**Computed formation energy and mean nearest-neighbour distance of crystals that contain titanium**

Calculations with r2SCAN in VASP 6.6.1 gave the formation energy and mean nearest-neighbour distance shown here. The table contains 9 crystals that contain titanium. The mean atomic mass is not a result of the calculations. It follows from the formula.

| crystal | mean atomic mass (u) | formation energy (eV/atom) | mean nearest-neighbour distance (Å) |
|---|---|---|---|
| ZrTi2GeO8 (I-42m) | 32 | -3.047 | 1.8672 |
| TiNb3O8 (Pmmm) | 38 | -2.933 | 2.0009 |
| ZrHfTi2N4 (P4mm) | 53 | -1.945 | 2.1200 |
| TiAlN (I-4m2) | 30 | -0.886 | 2.0224 |
| ZrTi2PtSi4 (Pm) | 62 | -0.634 | 2.4977 |
| TiPd (CsCl type) | 77 | -0.466 | 2.7342 |
| ZrTi2VSi4 (Pmmm) | 44 | -0.434 | 2.5805 |
| Ti2TaNbSi8 (Pm) | 50 | -0.434 | 2.4983 |
| TiAl6Co (P-6m2) | 34 | -0.161 | 2.5024 |

Among these crystals, the mean nearest-neighbour distance is largest for TiPd (2.7342 Å). It is smallest for ZrTi2GeO8 (1.8672 Å). A higher formation energy tends to go with a larger mean nearest-neighbour distance. The rule does not hold for every pair. TiAl6Co and TiPd form an exception. The formation energy of TiAl6Co is -0.161 eV/atom, against -0.466 eV/atom for TiPd. The mean nearest-neighbour distance of TiAl6Co is 2.5024 Å, which is smaller than the 2.7342 Å of TiPd.